# A table of minimum optical phonon frequency, elastic constant C13 and bulk modulus for crystals of three elements

The table below lists the minimum optical phonon frequency, elastic constant C13 and bulk modulus of 10 crystals of three elements, all calculated with SevenNet-0 in SevenNet.

```
crystal   structure  min. optical phonon at Γ (cm⁻¹)  C13 (GPa)  bulk modulus (GPa)
Co6WMo        P-6m2                            87.44     196.61              269.16
TaNbC2          P-6                            71.72     230.08              296.68
Mg6ZnO7      I4/mmm                            97.29      94.60              140.92
Pb7Se3S4       R-3m                            20.10      37.55               45.97
HfTi2N3       P-3m1                           119.39     225.20              277.65
Nb2W2C3      I4/mmm                           -55.04     221.91              321.97
V2W3C5        P-6m2                            56.83     199.39              312.59
Al5Co4Ni       P4/m                           133.31     155.22              181.99
Al3CuPt        P3m1                            86.66      94.22              125.34
GaBiO3     P6_3/mmc                            52.02     133.99              143.04
```

- Nb2W2C3 has the highest bulk modulus in the table, 321.97 GPa, while Pb7Se3S4 has the lowest, 45.97 GPa.
- Where the bulk modulus is higher, the elastic constant C13 tends to be higher too.
- The trend does not hold for Nb2W2C3 and TaNbC2. The bulk modulus of Nb2W2C3 (321.97 GPa) exceeds that of TaNbC2 (296.68 GPa), while the elastic constant C13 of Nb2W2C3 (221.91 GPa) is lower than the 230.08 GPa of TaNbC2.

The phonon table follows a common convention: it writes imaginary frequencies as negative values. Any such value signals that the structure is not stable as it stands.